Density of states at the Fermi level and Fermi velocity of crystals that contain copper

Here we have 6 crystals that contain copper, and the table gives their density of states at the Fermi level and Fermi velocity as we calculate them with LDA in SIESTA. Before these calculations, we relax the crystal structures with a different method, PBEsol.

```
crystal          DOS at the Fermi level (states/eV per atom)  mean Fermi velocity (×10⁵ m/s)
AlCoCu (P3m1)                                            1.0                           2.282
TiCu (P4/nmm)                                            0.6                           3.828
ZnCuO2 (P4/mmm)                                          0.4                           4.824
AlNiCu (P3m1)                                            0.5                           5.371
AlCuRh (P3m1)                                            0.4                           5.683
AlCuIr (P3m1)                                            0.4                           5.752
```

The table shows a clear tendency. Crystals whose density of states at the Fermi level is higher mostly have a Fermi velocity that is lower. Compare AlNiCu with ZnCuO2. With 0.5 states/eV per atom against 0.4 states/eV per atom, AlNiCu has the higher density of states at the Fermi level, yet its Fermi velocity of 5.371 ×10⁵ m/s comes out higher than the 4.824 ×10⁵ m/s we find for ZnCuO2.